Phosphorus-doped crystals that contain selenium: maximum gap near the Fermi level, change in volume per atom and substitution energy

Here 15 phosphorus-doped crystals that contain selenium appear with their maximum gap near the Fermi level, change in volume per atom and substitution energy, each computed with PBEsol using VASP 6.6.1.

| crystal | crystal structure | defect | max. gap near the Fermi level (eV) | change in volume (%) | substitution energy (eV) |
|---|---|---|---|---|---|
| ZnCd4Se2S3 | R3m | P-doped, cell of 30 atoms | 0.5 | -0.2 | 2.3 |
| MgHgSe2 | R3m | P-doped, cell of 28 atoms | 0.3 | -1.0 | 2.3 |
| MnSe | R-3m | P-doped, cell of 28 atoms | 0.3 | -2.7 | 0.7 |
| SbAs3Te5Se | P1 | P-doped, cell of 30 atoms | 0.3 | -2.2 | 0.7 |
| Ba2Bi2Se3O2 | C2/m | P-doped, cell of 27 atoms | 1.1 | -0.9 | 2.3 |
| Zn6SeS5 | P3m1 | P-doped, cell of 48 atoms | 1.5 | 0.3 | 2.3 |
| ZnSe | Imm2 | P-doped, −0.75% biaxial strain in the (110) plane, cell of 32 atoms | 1.2 | -0.5 | 1.8 |
| Sn2SeO3 | R-3m | P-doped, cell of 24 atoms | 0.9 | 0.5 | 2.3 |
| Cd2TeSe | R3m | P-doped, cell of 28 atoms | 0.3 | -1.3 | 1.7 |
| ZnCdSe2 | P6_3mc | P-doped, −1.5% biaxial strain in the (0001) plane, cell of 32 atoms | 0.6 | -0.2 | 1.7 |
| VCu3Se4 | P-43m | P-doped, cell of 32 atoms | 0.7 | -0.4 | 1.2 |
| Zn2SeS | P-4m2 | P-doped, −0.8% biaxial strain in the (001) plane, cell of 32 atoms | 1.5 | -0.6 | 1.9 |
| TeSe5 | P1 | P-doped, cell of 30 atoms | 0.4 | -1.8 | 0.5 |
| MgCdSeS | R3m | P-doped, cell of 28 atoms | 1.2 | 0.4 | 2.7 |
| Na3AsSe3 | P2_13 | P-doped, cell of 28 atoms | 1.8 | -0.1 | 0.1 |

In most pairs of crystals, the one with the larger change in volume per atom also has the larger maximum gap near the Fermi level. P-doped Sn2SeO3 and P-doped Zn2SeS go against this tendency: P-doped Sn2SeO3 has the larger change in volume per atom (0.5 % against -0.6 %), yet its maximum gap near the Fermi level is smaller (0.9 eV against 1.5 eV). P-doped Sn2SeO3 has the largest change in volume per atom in the table, 0.5 %, and P-doped MnSe the smallest, -2.7 %.

We treat the defects as neutral and take the pure elements as the source and sink of exchanged atoms.